# Calculated longitudinal speed of sound and density of crystals that contain cobalt

The following table holds the longitudinal speed of sound and density of 12 crystals that contain cobalt. All values come from calculations with MEAM in LAMMPS.

```json
[
  {"crystal": "Al2CoNi", "structure": "P2/m", "longitudinal speed of sound (km/s)": 6.771, "density (g/cm³)": 6.01},
  {"crystal": "Al4Co3Ni", "structure": "Im-3m", "longitudinal speed of sound (km/s)": 6.418, "density (g/cm³)": 6.08},
  {"crystal": "TiCo", "structure": "CsCl type", "longitudinal speed of sound (km/s)": 6.747, "density (g/cm³)": 7.11},
  {"crystal": "Mn3Fe9Co4", "structure": "Pmmm", "longitudinal speed of sound (km/s)": 6.008, "density (g/cm³)": 7.99},
  {"crystal": "MnFe2Co", "structure": "Pmmm", "longitudinal speed of sound (km/s)": 5.904, "density (g/cm³)": 8.07},
  {"crystal": "Mn2Fe3Co3", "structure": "Pmma", "longitudinal speed of sound (km/s)": 5.618, "density (g/cm³)": 8.20},
  {"crystal": "Fe2CoNi2", "structure": "I4mm", "longitudinal speed of sound (km/s)": 5.802, "density (g/cm³)": 8.44},
  {"crystal": "MnCo3", "structure": "Cmmm", "longitudinal speed of sound (km/s)": 5.459, "density (g/cm³)": 8.55},
  {"crystal": "FeCo3", "structure": "C2/m", "longitudinal speed of sound (km/s)": 6.017, "density (g/cm³)": 8.55},
  {"crystal": "MnCoNi6", "structure": "Amm2", "longitudinal speed of sound (km/s)": 5.834, "density (g/cm³)": 8.70},
  {"crystal": "Co7Ni", "structure": "Pmm2", "longitudinal speed of sound (km/s)": 6.008, "density (g/cm³)": 8.86},
  {"crystal": "CoPt", "structure": "Pmma", "longitudinal speed of sound (km/s)": 4.569, "density (g/cm³)": 15.60}
]
```

The largest value of the longitudinal speed of sound belongs to Al2CoNi (6.771 km/s) and the smallest to CoPt (4.569 km/s). The table shows a tendency for the longitudinal speed of sound to decrease as the density increases. A case that does not fit is the comparison of Co7Ni (density 8.86 g/cm³, longitudinal speed of sound 6.008 km/s) with Mn2Fe3Co3 (density 8.20 g/cm³, longitudinal speed of sound 5.618 km/s), where the higher density is accompanied by a higher longitudinal speed of sound. A further exception appears for FeCo3 and MnFe2Co. Although FeCo3 has the higher density, with 8.55 g/cm³ against 8.07 g/cm³ for MnFe2Co, the calculation gives FeCo3 a longitudinal speed of sound of 6.017 km/s, which is higher than the 5.904 km/s of MnFe2Co.